Log entry: minimum direct gap and maximum zone-centre phonon frequency without LO shift of crystals that contain selenium

Below are the minimum direct gap and maximum zone-centre phonon frequency without LO shift for 6 crystals that contain selenium. I computed every value with optPBE-vdW in VASP 6.6.1.

| crystal | minimum direct gap (eV) | max. phonon at Γ, no LO shift (cm⁻¹) |
|---|---|---|
| Sc2TeSe2 (R3m) | 1.1 | 267.78 |
| Zn3Be2Se4S (I-4m2) | 1.8 | 524.59 |
| ZnAlPSe (R3m) | 1.9 | 418.35 |
| Pb3Te2Se (P-3m1) | 0.8 | 125.08 |
| Sn3TeSe5 (R3) | 0.4 | 221.10 |
| MoSe2 (R3m) | 1.4 | 333.57 |

Crystals with a higher maximum zone-centre phonon frequency without LO shift mostly have a larger minimum direct gap as well, though not in every case. One exception is Zn3Be2Se4S: its maximum zone-centre phonon frequency without LO shift is higher than that of ZnAlPSe (524.59 cm⁻¹ against 418.35 cm⁻¹), yet its minimum direct gap is smaller (1.8 eV against 1.9 eV). I get the smallest minimum direct gap for Sn3TeSe5 (0.4 eV) and the largest minimum direct gap for ZnAlPSe (1.9 eV). The 3 crystals that contain tellurium have a mean minimum direct gap of 0.8 eV, the others one of 1.7 eV.